### Calculated elastic constant C13 and estimated Vickers hardness for crystals that contain arsenic

We calculate the elastic constant C13 and estimated Vickers hardness of 7 crystals that contain arsenic with PBEsol, running the unnamed code, and collect the results in this table.

| crystal | structure | C13 (GPa) | estimated Vickers hardness (GPa) |
|---|---|---|---|
| Al4SbAs2P | R3m | 36.78 | 5.63 |
| Ga7As6P | R3 | 33.71 | 6.73 |
| GaIn2As3 | P3m1 | 33.09 | 4.50 |
| Ga2InAs3 | P6_3mc | 30.60 | 5.16 |
| AlIn5As2P4 | P3m1 | 29.40 | 4.43 |
| In7Sb3As4 | R3m | 29.06 | 3.35 |
| GaInSbAs | R3m | 28.17 | 4.30 |

Ga7As6P has the highest estimated Vickers hardness in the table, at 6.73 GPa, and In7Sb3As4 has the lowest, at 3.35 GPa. A higher estimated Vickers hardness generally goes with a higher elastic constant C13 in this table. Compare Ga7As6P with Al4SbAs2P: Ga7As6P has a higher estimated Vickers hardness (6.73 GPa against 5.63 GPa), and still its elastic constant C13 is lower (33.71 GPa against 36.78 GPa). Averaged over the 3 crystals that contain phosphorus, the estimated Vickers hardness comes to 5.60 GPa. The other crystals give a mean of 4.33 GPa.